Using PET-OMAD-S in UPET 0.3.1, I worked out the density, formation energy and volume per atom for 11 crystals of space group P4/mmm, and these calculated values make up the table below.

```
crystal     density (g/cm³)  formation energy (eV/atom)  volume per atom (Å³)
HfTaMo2                13.5                     −0.0687                  17.0
Sc6InB2Sb               4.5                     −0.5794                  19.5
Zr2CuOs                10.6                     −0.3083                  17.1
Cs2AgBiBr6              4.9                     −1.1924                  36.2
HfTi3N4                 7.9                     −1.9353                   9.9
TiAgIr2                15.4                     −0.3115                  14.6
InAu                   13.0                     −0.1098                  19.9
Ca2ZnCdS4               4.0                     −1.3073                  20.3
MgZnAg6                 9.3                     −0.1050                  16.4
Hg2TeS                  9.7                     −0.0043                  23.9
PtWMo2                 15.6                     −0.0652                  15.2
```

Crystals whose density is higher mostly turn out to have a higher formation energy as well. TiAgIr2 goes against this. Its density is higher than that of Hg2TeS (15.4 g/cm³ against 9.7 g/cm³), yet its formation energy is lower (−0.3115 eV/atom against −0.0043 eV/atom). Another case that does not fit is Zr2CuOs against MgZnAg6. Although Zr2CuOs has the higher density, at 10.6 g/cm³ rather than 9.3 g/cm³, its formation energy of −0.3083 eV/atom is lower than the −0.1050 eV/atom calculated for MgZnAg6. Of the crystals in the table, PtWMo2 has the highest density (15.6 g/cm³) and Ca2ZnCdS4 has the lowest density (4.0 g/cm³).